# Calculated elastic constant C13, bulk modulus and density for crystals that contain silver

We start from 8 crystals that contain silver. For each of them the table gives the elastic constant C13, bulk modulus and density, calculated at the PET-OMAD-S level with UPET.

| crystal | structure | C13 (GPa) | bulk modulus (GPa) | density (g/cm³) |
|---|---|---|---|---|
| AgW4 | I4/m | 224.34 | 255 | 17.6 |
| AgAu | P4/mmm | 114.31 | 135 | 15.1 |
| Ag2Sb | R-3m | 70.31 | 83 | 9.3 |
| AlAg | NiAs type | 68.40 | 112 | 7.0 |
| BaAgAs | P-6m2 | 23.15 | 49 | 6.5 |
| Ag2HgSiTe4 | I-42m | 38.71 | 45 | 6.4 |
| AgGaS2 | I-42d | 58.11 | 68 | 4.8 |
| GaAgSnS4 | I-4 | 29.26 | 34 | 4.3 |

In most cases, the crystal with the higher elastic constant C13 also has the higher bulk modulus. Ag2Sb and AlAg go against this. The elastic constant C13 is higher for Ag2Sb (70.31 GPa) than for AlAg (68.40 GPa), whereas the bulk modulus of Ag2Sb, 83 GPa, is lower than that of AlAg, 112 GPa.